## Mean nearest-neighbour distance and band gap of crystals of space group I-43d

For 12 crystals of space group I-43d we now have mean nearest-neighbour distance and band gap, calculated at the PBE level in VASP 6.6.1. They are all in the table.

| crystal | mean nearest-neighbour distance (Å) | band gap (eV) |
|---|---|---|
| La4Sb3 | 3.23 | 0.000 |
| La2C3 | 1.88 | 0.000 |
| Ga | 2.85 | 0.000 |
| Si3P4 | 2.28 | 0.000 |
| Si3Sb4 | 2.65 | 0.000 |
| Si3As4 | 2.42 | 0.000 |
| Sn3N4 | 2.08 | 0.237 |
| In4Si3O12 | 1.76 | 1.146 |
| Zr3N4 | 2.08 | 1.540 |
| Si3Bi4O12 | 1.77 | 3.888 |
| Si3Sb4O12 | 1.73 | 3.960 |
| Si3N4 | 1.76 | 4.041 |

Band gap and mean nearest-neighbour distance tend to move in opposite directions here: where the band gap is larger, the mean nearest-neighbour distance is mostly smaller. Sn3N4 and La2C3 don't fit this. The band gap of Sn3N4 is larger (0.237 eV vs. 0.000 eV), but its mean nearest-neighbour distance of 2.08 Å is larger than the 1.88 Å of La2C3. La4Sb3 comes out with the largest mean nearest-neighbour distance, 3.23 Å. The smallest mean nearest-neighbour distance belongs to Si3Sb4O12, at 1.73 Å.